Tabulated are calculated volume per atom and maximum zone-centre phonon frequency without LO shift (PET-OMat-S, UPET 0.3.1) for 7 crystals that contain gold. Unlike the other columns, the mean atomic mass is fixed by the formula alone.

| crystal | structure | mean atomic mass (u) | volume per atom (Å³) | max. phonon at Γ, no LO shift (cm⁻¹) |
|---|---|---|---|---|
| CdAu5 | F-43m | 183 | 19.738 | 216.38 |
| AlAuTe2 | I-42d | 120 | 30.892 | 291.66 |
| GaAuTeS | Aem2 | 107 | 26.531 | 301.01 |
| Mg6AgAu | P4/mmm | 56 | 19.825 | 295.81 |
| Au3Si | Fm-3m | 155 | 17.470 | 116.70 |
| Au3PTe4 | I-42m | 142 | 30.456 | 219.47 |
| InAu2 | P6_3/mmc | 170 | 19.778 | 133.75 |

A higher maximum zone-centre phonon frequency without LO shift tends to go with a lower mean atomic mass. Counter to this, the mean atomic mass of CdAu5 (183 u) is higher than that of Au3Si (155 u), although CdAu5 has the higher maximum zone-centre phonon frequency without LO shift (216.38 cm⁻¹ against 116.70 cm⁻¹).